## Crystals that contain indium: computed band gap and effective hole mass

The calculations covered 8 crystals that contain indium. They were done in SIESTA with LDA. The table records the band gap and effective hole mass for each. A prior relaxation with r2SCAN supplied the crystal structures.

```
crystal               band gap (eV)  hole mass (mₑ)
AlInP2 (R3m)                    1.2           0.249
Ga5InP6 (P3m1)                  1.1           0.255
Y2ScInN4 (Cmme)                 0.7           0.349
NaInSe2 (I-42d)                 1.3           0.457
Ga5InN6 (P3m1)                  0.8           0.475
AlGaInN3 (P6_3mc)               1.1           0.476
Y2Sc4Al3InN10 (C2/m)            0.9           0.506
InHO2 (Pmn2_1)                  1.8           0.964
```

- InHO2 had the largest band gap in the table, 1.8 eV. Y2ScInN4 had the smallest, 0.7 eV.
- In these crystals, the band gap did not follow the effective hole mass in any clear way.
- The mean band gap was 0.9 eV for the 4 crystals that contain nitrogen. It was 1.4 eV for all other crystals.